# Results for films that contain indium, ionisation energy and minimum direct gap

Calculated ionisation energy and minimum direct gap are given for 8 films that contain indium. The calculations were done with RPBE in GPAW. A separate method, PBEsol, was used earlier to relax the structures.

| crystal | crystal structure | film | ionisation energy (eV) | minimum direct gap (eV) |
|---|---|---|---|---|
| GaIn2As2P(010) | Cm | 4.2 Å | 5.13 | 1.8 |
| AlIn2P3(010) | Imm2 | 18.2 Å | 5.22 | 1.6 |
| Al5Ga3In2N10(11-20) | – | 8 Å, In at the surface | 5.05 | 1.5 |
| In2SbN(11-20) | R3m | 3.9 Å | 4.63 | 1.2 |
| In2SbAs(11-20) | P3m1 | 6.7 Å | 4.89 | 1.1 |
| In2SbP(11-20) | R3m | 8.8 Å | 4.63 | 1.1 |
| GaInSbP(11-20) | R3m | 8.4 Å | 4.73 | 1.0 |
| AlInCu2O4(010) | C2/m | 4.6 Å | 4.37 | 0.5 |

At the top of the range in minimum direct gap stands GaIn2As2P(010), with 1.8 eV. At the bottom stands AlInCu2O4(010), with 0.5 eV. On the whole, the minimum direct gap is larger in crystals whose ionisation energy is higher. The trend is not without exceptions. One exception is In2SbAs(11-20) compared with In2SbN(11-20): In2SbAs(11-20) has the higher ionisation energy of the two (4.89 eV against 4.63 eV), yet its minimum direct gap is smaller (1.1 eV against 1.2 eV).